**Crystals that contain arsenic: calculated band gaps**

The band gaps shown in the table for 6 crystals that contain arsenic are not measured but computed, using LDA as implemented in ABINIT. It should be kept in mind that the geometries come from a prior relaxation with r2SCAN. The mean atomic mass given in the table is not a result of the calculations but follows directly from the chemical formula.

| crystal | band gap (eV) | mean atomic mass (u) |
|---|---|---|
| B3SbAsP (Cm) | 0.7 | 43 |
| Al3SbAsP (Cm) | 0.8 | 51 |
| Ga3SbAsP (Cm) | 0.1 | 73 |
| Ga2InSbAsP (Pmm2) | 0.0 | 80 |
| YAs (CsCl type) | 0.0 | 82 |
| In3SbAsP (Cm) | 0.0 | 95 |

If we order the crystals by band gap, we see that those with a larger band gap mostly have a lower mean atomic mass, though not in every case. Compare Al3SbAsP with B3SbAsP: Al3SbAsP has the larger band gap, 0.8 eV against 0.7 eV, while its mean atomic mass of 51 u is higher than the 43 u of B3SbAsP. Whether all of these crystals can be made is not something calculations of this kind can show, and a number of them exist only on paper.